## Calculated mean nearest-neighbour distance and minimum optical phonon frequency of crystals of space group Pmmm

The 11 crystals of space group Pmmm in the table below were treated with MACE-MPA-0 in MACE 0.3.16, and their calculated mean nearest-neighbour distance and minimum optical phonon frequency are listed. It should be borne in mind that the mean atomic mass is determined by the formula and not by the calculations.

```
crystal      mean nearest-neighbour distance (Å)  mean atomic mass (u)  min. optical phonon at Γ (cm⁻¹)
Cd2Pb2Te3Se                                3.088                137.62                            -67.9
Fe2Ni3Pt3                                  2.602                109.13                             94.6
Hf2TaNbSi4                                 2.627                 92.90                            -65.2
ZrHfSiGe                                   2.735                 92.61                             70.9
SrHfSnPbO6                                 2.230                 68.80                           -140.9
MnCoNiRu                                   2.565                 68.41                            168.1
ZrHfTa2O8                                  2.057                 63.30                             42.7
HfTi2NbSi4                                 2.596                 59.93                            -97.7
Zr3HfS8                                    2.698                 59.05                           -110.8
ZrHfGe2O8                                  1.985                 45.25                             51.6
Na3InS2                                    2.707                 41.32                            -44.1
```

The mean atomic mass gives no useful indication of the minimum optical phonon frequency for the crystals listed here. MnCoNiRu shows the highest minimum optical phonon frequency (168.1 cm⁻¹) and SrHfSnPbO6 the lowest (-140.9 cm⁻¹). By convention, imaginary phonon frequencies are reported here as negative numbers, and their appearance signals that the structure is not stable in this form. It should be borne in mind that some of these crystals are purely hypothetical, and calculations of this type do not reveal which of them can be made.